The following table gathers the band gap, mean nearest-neighbour distance and formation energy of 13 crystals that contain yttrium. All values come from calculations with PBE, carried out in the unnamed code.

| crystal | structure | band gap (eV) | mean nearest-neighbour distance (Å) | formation energy (eV/atom) |
|---|---|---|---|---|
| Y2InTl5 | I4/mmm | 0.0 | 3.364 | -0.26 |
| YScAl2In4N8 | Fmm2 | 0.5 | 2.208 | -0.43 |
| YGa5Co | P4/mmm | 0.0 | 2.623 | -0.47 |
| YNbSi2 | Pmc2_1 | 0.0 | 2.594 | -0.62 |
| Y2AlSi2 | Immm | 0.0 | 2.693 | -0.74 |
| YAl5N6 | C2/m | 2.0 | 2.047 | -1.11 |
| Ba2YCu3O6 | P4/mmm | 0.0 | 2.091 | -1.89 |
| Ba2YZn4O8 | Cmmm | 0.0 | 2.112 | -1.96 |
| Y2TaNO8 | Cm | 0.4 | 1.830 | -2.13 |
| YInSiGeO7 | P1 | 3.1 | 1.788 | -2.40 |
| YV3O6 | R3 | 0.0 | 2.009 | -2.52 |
| YAl6InO12 | P1 | 3.4 | 1.837 | -2.79 |
| YScO3 | R-3c | 3.8 | 2.114 | -3.44 |

On the whole, crystals with a larger mean nearest-neighbour distance also tend to have a higher formation energy, although the trend is not without exceptions. The tendency does not hold for YScO3 and Y2TaNO8. With a larger mean nearest-neighbour distance (2.114 Å against 1.830 Å), YScO3 still has a lower formation energy (-3.44 eV/atom against -2.13 eV/atom). Of the crystals in the table, Y2InTl5 has the highest formation energy, -0.26 eV/atom, and YScO3 the lowest, -3.44 eV/atom.